## Results for point defects in crystals that contain gallium, outward shift of the neighbours, maximum shift of a host atom and defect formation energy

I calculated the outward shift of the neighbours, maximum shift of a host atom and defect formation energy of 13 point defects in crystals that contain gallium with LDA in VASP 6.6.1. The results are in the table.

```
crystal       crystal structure                                               defect  mean outward shift of neighbours (Å)  max. shift of a host atom (Å)  defect formation energy (eV)
AlGa4InN6                    Cm           Ga vacancy (site 2 of 4), cell of 35 atoms                                 0.178                          0.217                          8.07
GaB2AsN2                     Cm            B vacancy (2-fold site), cell of 35 atoms                                 0.367                          0.459                          0.74
GaInN2                     P3m1    In-on-Ga antisite (site 1 of 4), cell of 48 atoms                                 0.156                          0.164                          0.93
Al4GaCuO8                 F-43m  O vacancy (next to 3 Al and 1 Ga), cell of 27 atoms                                -0.029                          0.379                          6.11
Ga3AlN4                    P3m1           Ga vacancy (site 2 of 3), cell of 31 atoms                                 0.171                          0.174                          7.97
Al3Ga2Sb5                   R3m           Al vacancy (site 1 of 3), cell of 29 atoms                                -0.362                          0.393                          2.22
GaAlN2                     P3m1                  Al-on-Ga antisite, cell of 36 atoms                                -0.043                          0.051                         -1.88
ScZnGaO4                    R3m  O vacancy (next to 3 Sc and 1 Zn), cell of 27 atoms                                -0.067                          0.428                          5.83
GaInP2                     P3m1           P vacancy (next to 4 In), cell of 31 atoms                                -0.269                          0.282                          2.10
AlGaIn2SbAs3                 Pm                  In-on-Sb antisite, cell of 32 atoms                                -0.032                          0.452                          1.19
Ga7InN8                    P3m1            N vacancy (site 7 of 8), cell of 47 atoms                                -0.068                          0.104                          4.22
Al5GaN6                      Cm    Ga-on-Al antisite (site 2 of 5), cell of 36 atoms                                 0.043                          0.051                          1.88
AlGaIn4N6                  P3m1           In vacancy (site 3 of 4), cell of 35 atoms                                 0.111                          0.184                          6.69
```

Sorting by defect formation energy does not sort the maximum shift of a host atom in any recognizable way. The mean maximum shift of a host atom is 0.175 Å for the 8 crystals that contain nitrogen and 0.387 Å for the remainder.